**Table of gap between filled and empty levels and maximum atomic spin moment for point defects in crystals that contain titanium**

The table below lists gap between filled and empty levels and maximum atomic spin moment for 9 point defects in crystals that contain titanium. All values were calculated with PBE in CP2K.

\begin{tabular}{lrrrr}
\hline
crystal & crystal structure & defect & gap between filled and empty levels (eV) & max. spin moment of an atom (μB) \\
\hline
TiMn2SnO6 & R3 & Sc-doped, cell of 40 atoms & 0.000 & 4.8 \\
Sr2ZrTiO6 & I4/m & Ti-on-Sr antisite, cell of 30 atoms & 0.000 & 1.3 \\
Ba4Ti2PtO10 & Cmce & V-doped, cell of 34 atoms & 0.400 & 1.0 \\
Sr3Ti2O7 & I4/mmm & 7.14\% N & 0.000 & 0.8 \\
TiSiC2 & P6\_3mc & 25\% Bi & 0.000 & 0.8 \\
ZrHf2TiO8 & Pm & N-doped, cell of 24 atoms & 0.816 & 0.8 \\
Ti2N2O & Cmc2\_1 & N interstitial, cell of 31 atoms & 0.496 & 0.4 \\
TiO2 & Pbcn & F-doped, cell of 24 atoms & 0.000 & 0.3 \\
Mg2TiGeO6 & R3 & F interstitial, cell of 41 atoms & 0.000 & 0.2 \\
\hline
\end{tabular}

There is no clear link between gap between filled and empty levels and maximum atomic spin moment among these crystals. Sc-doped TiMn2SnO6 has the largest maximum atomic spin moment in the table, at 4.8 μB. The F interstitial in Mg2TiGeO6 has the smallest, at 0.2 μB.